### Table of minimum direct gaps for crystals that contain oxygen

The table holds calculated minimum direct gaps for 10 crystals that contain oxygen. The method was revPBE, and the program was Elk 10.4.9. The structures used here come from an earlier relaxation with PBEsol. Unlike the other values, the mean atomic mass follows directly from the formula.

| crystal | structure | minimum direct gap (eV) | mean atomic mass (u) |
|---|---|---|---|
| SnO2 | rutile | 1.03 | 50 |
| CuSbSeO | R3m | 1.05 | 70 |
| ZrTeO4 | Cmmm | 1.76 | 47 |
| LuNbO4 | P-4m2 | 2.00 | 55 |
| ScNbO4 | P-4m2 | 2.24 | 34 |
| HfTiO4 | Cmmm | 2.32 | 48 |
| KCaHfNbO6 | F-43m | 2.58 | 45 |
| ZrO2 | P4_2/nmc | 4.19 | 41 |
| ZrHf3O8 | P-42m | 4.58 | 63 |
| HfO2 | P4_2/nmc | 4.87 | 70 |

HfO2 has the largest minimum direct gap in the table, 4.87 eV. The smallest minimum direct gap belongs to SnO2, with 1.03 eV. There is no clear connection between the mean atomic mass and the minimum direct gap in these data.